## Films with (100) faces that contain phosphorus: work function and density of states near the Fermi level

For 8 films with (100) faces that contain phosphorus, the work function and density of states near the Fermi level were calculated at the LDA level using SIESTA. The results are collected in the following table. Before the calculations, each structure was relaxed using PBE.

```
crystal       crystal structure                    film  work function (eV)  DOS within 0.2 eV of the Fermi level (states/eV per atom)
Mn3AsP2(100)                  –  8 Å, As at the surface                 4.9                                                      0.860
Mo2AsP(100)              Pmn2_1                   8.3 Å                 4.5                                                      0.778
NaMnP(100)               P4/nmm                   9.4 Å                 3.1                                                      0.576
Mn3BP2(100)                   –   8 Å, B at the surface                 4.9                                                      0.761
MnPBr(100)               Pca2_1                  11.7 Å                 6.2                                                      0.475
MnP(100)                      –   8 Å, P at the surface                 4.9                                                      0.885
Mn3P2Te(100)                  –  8 Å, Te at the surface                 4.6                                                      0.785
MoP2(100)                  C2/m                  11.2 Å                 4.8                                                      0.384
```

The density of states near the Fermi level is highest for MnP(100) and lowest for MoP2(100), at 0.885 states/eV per atom and 0.384 states/eV per atom respectively. Within this set, the work function does not follow the density of states near the Fermi level in any clear way.